Density, net spin moment per atom and mean nearest-neighbour distance for a set of elemental crystals

For 7 elemental crystals, the density, net spin moment per atom and mean nearest-neighbour distance were calculated with PBE using Quantum ESPRESSO and are given below.

```
crystal  structure  density (g/cm³)  net moment per atom (μB)  mean nearest-neighbour distance (Å)
Co           Fd-3m            8.542                       1.8                                2.431
Ir             bcc           21.181                       0.6                                2.695
Fe           Fd-3m            7.679                       2.4                                2.474
Cr           I-43m            7.269                       0.0                                2.373
Fe          I4/mmm            8.596                       0.0                                2.421
Ni             hcp            8.930                       0.7                                2.486
Mn            Fmmm            8.116                       0.0                                2.429
```

Values of mean nearest-neighbour distance extend from 2.373 Å, calculated for Cr, up to 2.695 Å, calculated for Ir. Crystals with a higher density tend to have a larger mean nearest-neighbour distance as well. An exception is formed by Fe (I4/mmm) and Fe (Fd-3m): Fe (I4/mmm) has the higher density (8.596 g/cm³ against 7.679 g/cm³), yet its mean nearest-neighbour distance is smaller (2.421 Å against 2.474 Å).